For 11 point defects in crystals that contain calcium, the table gives maximum gap near the Fermi level and change in volume per atom. Everything in it was computed with PBE in GPAW 26.7.0.

| crystal | crystal structure | defect | max. gap near the Fermi level (eV) | change in volume (%) |
|---|---|---|---|---|
| CaF2 | I4/mmm | Sc-doped, +1% biaxial strain in the (001) plane, cell of 24 atoms | 6.7 | -1.082 |
| CaCdSeS | Pmm2 | 25% Ga | 1.2 | -0.889 |
| CaH2 | Pnma | Y-doped, cell of 24 atoms | 2.8 | -0.646 |
| CaGaGeH | P3m1 | Si-doped, cell of 36 atoms | 0.4 | -0.321 |
| Rb2CaSnCl6 | R3 | Tl-doped, cell of 30 atoms | 3.5 | -0.152 |
| BaCa2AsP | P4mm | S-doped, cell of 30 atoms | 1.6 | -0.026 |
| CaPdBr6 | R-3 | Pt-doped, cell of 32 atoms | 0.7 | 0.217 |
| CaCdF4 | Pmmn | Ag-doped, cell of 24 atoms | 2.4 | 0.626 |
| SrCaF4 | P4/mmm | Lu-doped, cell of 24 atoms | 6.2 | 1.286 |
| Sr2CaO3 | P-3m1 | 16.7% N, −2.4% biaxial strain in the (0001) plane | 1.6 | 1.785 |
| CaV2O6 | C2/m | 16.7% Mo | 2.6 | 1.865 |

The largest maximum gap near the Fermi level here belongs to Sc-doped CaF2, at 6.7 eV. The smallest maximum gap near the Fermi level belongs to Si-doped CaGaGeH, at 0.4 eV. As far as this table goes, the change in volume per atom doesn't follow the maximum gap near the Fermi level in any consistent way. The 3 crystals that contain fluorine have a mean maximum gap near the Fermi level of 5.1 eV. The rest come to 1.8 eV.